### A table of density, volume per atom and band gap for crystals that contain selenium

What follows is a table of 20 crystals that contain selenium together with their density, volume per atom and band gap. The values are not measured but calculated, using HISS+SOC as implemented in the unnamed code. The mean atomic mass in the table is not a result of the calculations but follows directly from the chemical formula.

```
crystal               density (g/cm³)  mean atomic mass (u)  volume per atom (Å³)  band gap (eV)
Li2Ga2SeS3 (C2)                 3.326                 41.06                20.496            4.5
LiGaSeS (I2_12_12_1)            3.660                 46.92                21.291            4.2
Li2Ga2Se3S (C2)                 3.955                 52.79                22.162            3.9
LiGaSe2 (I-42d)                 4.226                 58.65                23.045            3.6
GeSe2 (I-42d)                   4.591                 76.86                27.798            2.9
CuBSe2 (I-42d)                  5.740                 58.07                16.799            2.7
ZnCu2GeSe4 (I-42m)              5.537                 72.62                21.780            1.3
LiNbSe3 (R3c)                   5.060                 67.35                22.104            1.3
LiTaSe3 (R3c)                   6.472                 84.96                21.797            1.3
Li2TaNbSe6 (R3)                 5.761                 76.16                21.949            1.3
BaW2Se6 (C2/m)                  6.369                108.76                28.358            1.2
PbSeS (P4/mbm)                  7.021                106.08                25.089            0.3
SnSeS (P4/mbm)                  5.303                 76.58                23.981            0.0
SiSeS (P4/mbm)                  3.980                 46.37                19.349            0.0
GeSn2Te2Se2 (C2/m)              6.174                103.31                27.787            0.0
GeSeS (P4/mbm)                  4.915                 61.22                20.683            0.0
GeSn2Te3Se (Cm)                 6.086                110.26                30.085            0.0
Zr2TeSe (Amm2)                  7.488                 97.25                21.566            0.0
GeSn2Se4 (C2/m)                 5.800                 89.42                25.600            0.0
Zr6TeSe5 (P-62m)                7.331                 89.15                20.192            0.0
```

The largest volume per atom in the table belongs to GeSn2Te3Se and the smallest to CuBSe2, the two values being 30.085 Å³ and 16.799 Å³. Comparing the volume per atom with the mean atomic mass, one finds that the two mostly rise together, a larger volume per atom going with a higher mean atomic mass in most of the table. The tendency does not hold everywhere. Compared with Zr6TeSe5, Li2Ga2Se3S has the larger volume per atom (22.162 Å³ against 20.192 Å³) but a mean atomic mass that is lower, 52.79 u against 89.15 u.